For 7 films that contain indium, electron affinity, ionisation energy and minimum direct gap were calculated with PySCF 2.15.1 at the PBE+D3 level, and the results are collected below. These results rest on structures relaxed earlier with PBEsol.

| crystal | crystal structure | film | electron affinity (eV) | ionisation energy (eV) | minimum direct gap (eV) |
|---|---|---|---|---|---|
| In3SbAs2(11-20) | P3m1 | 4.4 Å | 3.5 | 4.887 | 1.6 |
| GaInSb2(100) | Pmn2_1 | 8.9 Å | 3.7 | 4.695 | 1.2 |
| In2SbP(110) | – | 8 Å, Sb at the surface | 3.7 | 4.242 | 0.7 |
| In2SbAs(110) | – | 9 Å, Sb at the surface | 3.7 | 4.411 | 0.7 |
| LiInS2(11-20) | R3m | 7.5 Å | 3.9 | 6.375 | 2.5 |
| InP(110) | – | 8 Å, P at the surface | 4.0 | 5.306 | 1.3 |
| InAs(110) | – | 9 Å, As at the surface | 4.0 | 4.896 | 0.9 |

With some exceptions, the crystals whose ionisation energy is higher also show a larger minimum direct gap. Against this trend, InP(110) has a higher ionisation energy than In3SbAs2(11-20) (5.306 eV and 4.887 eV), but its minimum direct gap of 1.3 eV is smaller than the 1.6 eV of In3SbAs2(11-20).

The highest ionisation energy in the table belongs to LiInS2(11-20), at 6.375 eV, and the lowest to In2SbP(110), at 4.242 eV. Averaged over the 4 crystals that contain antimony, the ionisation energy is 4.559 eV, compared with 5.526 eV for all others.